### Calculated densities of states near the Fermi level of crystals that contain niobium

The densities of states near the Fermi level given here for 14 crystals that contain niobium were obtained by calculation, with SCAN as the method and GPAW 26.7.0 as the code. Before these calculations, the crystal structures had been relaxed with a different method, PBEsol. No calculation is needed for the mean atomic mass, since it follows from the formula alone.

| crystal | structure | mean atomic mass (u) | DOS within 0.2 eV of the Fermi level (states/eV per atom) |
|---|---|---|---|
| TiNbO4 | I-4m2 | 34 | 0.453 |
| Zr2NbO6 | I4/mmm | 41 | 0.522 |
| NbRuO4 | I-4m2 | 43 | 0.496 |
| NbC | WC type | 52 | 0.765 |
| NbC | NiAs type | 52 | 0.394 |
| HfTiNbN3 | Imm2 | 60 | 0.338 |
| TaNbC2 | R-3m | 74 | 0.323 |
| NbCo | CsCl type | 76 | 0.376 |
| TiNbMo2 | Heusler | 83 | 1.082 |
| NbWGe4 | C2/m | 95 | 0.270 |
| NbMo3 | P2/m | 95 | 0.471 |
| Ta2NbGe6 | C222 | 99 | 0.375 |
| NbWMo | I4mm | 124 | 0.410 |
| NbOs2 | cubic Laves | 158 | 0.925 |

Among all entries, TiNbMo2 shows the highest density of states near the Fermi level and NbWGe4 the lowest density of states near the Fermi level, with values of 1.082 states/eV per atom and 0.270 states/eV per atom respectively. The values for density of states near the Fermi level and mean atomic mass appear unrelated in this table.